### Crystals that contain gold, with calculated density of states near the Fermi level and Fermi velocity

Using FLEUR and WC, the density of states near the Fermi level and Fermi velocity were calculated for 11 crystals that contain gold. The results are tabulated below. The geometries were taken from an earlier relaxation performed with r2SCAN. Unlike the other columns, the mean atomic mass is obtained from the formula rather than from the calculations.

```
crystal   structure  mean atomic mass (u)  DOS within 0.2 eV of the Fermi level (states/eV per atom)  mean Fermi velocity (×10⁵ m/s)
Li3Au         Fm-3m                    54                                                       0.33                            7.26
YNbCoAu        Amm2                   109                                                       0.53                            3.45
InAuSe2         R3m                   117                                                       0.31                            3.69
CoAuSn2       P-3m1                   123                                                       0.57                            6.17
LiAu3        I4/mmm                   149                                                       0.23                           10.99
Au3Si         Fm-3m                   155                                                       0.18                           11.62
MnAu3    Cu3Au type                   161                                                       0.55                            6.01
Au3Ge         Fm-3m                   166                                                       0.20                           11.17
AgAu3        I4/mmm                   175                                                       0.28                           12.07
CdAu3         Fm-3m                   176                                                       0.28                           13.82
AuPt           R-3m                   196                                                       0.61                            6.29
```

A higher Fermi velocity usually goes with a lower density of states near the Fermi level in this table. AuPt and YNbCoAu run counter to this tendency. AuPt has the higher Fermi velocity of the two, 6.29 ×10⁵ m/s against 3.45 ×10⁵ m/s, but a higher density of states near the Fermi level, 0.61 states/eV per atom against 0.53 states/eV per atom. Of all entries, CdAu3 shows the highest Fermi velocity (13.82 ×10⁵ m/s). At the other end stands YNbCoAu, with 3.45 ×10⁵ m/s.